### Values of distance to the site's neighbours and maximum gap near the Fermi level in a set of point defects in crystals that contain zinc

The table lists the distance to the site's neighbours and maximum gap near the Fermi level of 16 point defects in crystals that contain zinc, calculated with r2SCAN in the unnamed plane-wave code.

| crystal | crystal structure | defect | mean distance to neighbours (Å) | max. gap near the Fermi level (eV) |
|---|---|---|---|---|
| ZrZnF6 | Fm-3m | 16.7% O | 2.0167 | 5.3 |
| ZnSiO3 | R-3 | B-doped, cell of 40 atoms | 2.0464 | 4.1 |
| Sc3Zn2InO8 | Cm | Zr-doped, cell of 28 atoms | 2.0295 | 2.8 |
| KZn2BBr2O3 | R32 | Sb-doped, cell of 63 atoms | 2.2277 | 2.6 |
| Mg3Zn2O5 | I4/mmm | 10% In | 2.1852 | 2.5 |
| ZnAlPS | R3m | B-doped, cell of 64 atoms | 2.0340 | 2.3 |
| ZnAg2SiS4 | Pc | Se-doped, cell of 32 atoms | 2.5157 | 2.2 |
| MgZn4Te2Se3 | Cm | 6.67% As | 2.4000 | 1.8 |
| MgZn3O4 | P3m1 | Cl-doped, cell of 32 atoms | 2.4045 | 1.6 |
| ZnGa2SiAs4 | I-42m | Cd-doped, cell of 40 atoms | 2.5841 | 1.2 |
| MgZn4CdO6 | Cm | Ga-doped, cell of 24 atoms | 1.8955 | 1.1 |
| ZnCdHgS3 | Cm | Cl-doped, cell of 36 atoms | 2.7908 | 1.1 |
| ZnCd6Se3S4 | R3m | P-doped, cell of 42 atoms | 2.5022 | 1.0 |
| Zn4Cd2Te3S3 | Cm | In-doped, cell of 36 atoms | 2.7102 | 1.0 |
| ZnCd3HgSe5 | Cm | Br-doped, cell of 40 atoms | 2.9181 | 0.7 |
| Cu2ZnSnSe4 | I-4 | 25% Cd | 2.6449 | 0.4 |

The maximum gap near the Fermi level is largest for ZrZnF6 with 16.7% O, at 5.3 eV, and smallest for Cu2ZnSnSe4 with 25% Cd, at 0.4 eV. In most cases, the larger the distance to the site's neighbours, the smaller the maximum gap near the Fermi level. Sb-doped KZn2BBr2O3 runs against this trend: its distance to the site's neighbours is larger than that of Ga-doped MgZn4CdO6 (2.2277 Å against 1.8955 Å), yet its maximum gap near the Fermi level is larger (2.6 eV against 1.1 eV). ZrZnF6 with 16.7% O and B-doped ZnAlPS have nearly the same distance to the site's neighbours, 2.0167 Å and 2.0340 Å, but their maximum gap near the Fermi level differs clearly, 5.3 eV against 2.3 eV.